This table holds calculated mean nearest-neighbour distance, minimum optical phonon frequency, density and maximum zone-centre phonon frequency without LO shift for 7 crystals that contain barium. The method is PET-OMat-S+D3(BJ), and the program is UPET.

| crystal | mean nearest-neighbour distance (Å) | min. optical phonon at Γ (cm⁻¹) | density (g/cm³) | max. phonon at Γ, no LO shift (cm⁻¹) |
|---|---|---|---|---|
| BaI2 (Pnma) | 3.503 | 25.60 | 5.198 | 110 |
| KBaI3 (R-3) | 3.422 | 23.17 | 3.650 | 113 |
| Ba2PI (R-3m) | 3.307 | 57.25 | 4.531 | 207 |
| BaMg2AsP (P4mm) | 2.671 | 75.53 | 3.418 | 379 |
| Ba6GeO8 (Fm-3m) | 2.390 | 18.80 | 5.502 | 429 |
| BaTiO3 (cubic perovskite) | 2.169 | −219.18 | 6.020 | 464 |
| BaNb2Bi2O11 (R-3m) | 2.041 | −121.84 | 5.312 | 900 |

The maximum zone-centre phonon frequency without LO shift is highest for BaNb2Bi2O11, at 900 cm⁻¹, and lowest for BaI2, at 110 cm⁻¹. Without exception, the order in maximum zone-centre phonon frequency without LO shift is the order in mean nearest-neighbour distance turned around. Averaged over the 3 crystals that contain iodine, the maximum zone-centre phonon frequency without LO shift is 143 cm⁻¹. Over the remaining crystals it is 543 cm⁻¹.

In this table, a frequency below zero marks an imaginary mode and thus a structure that is not stable in this form.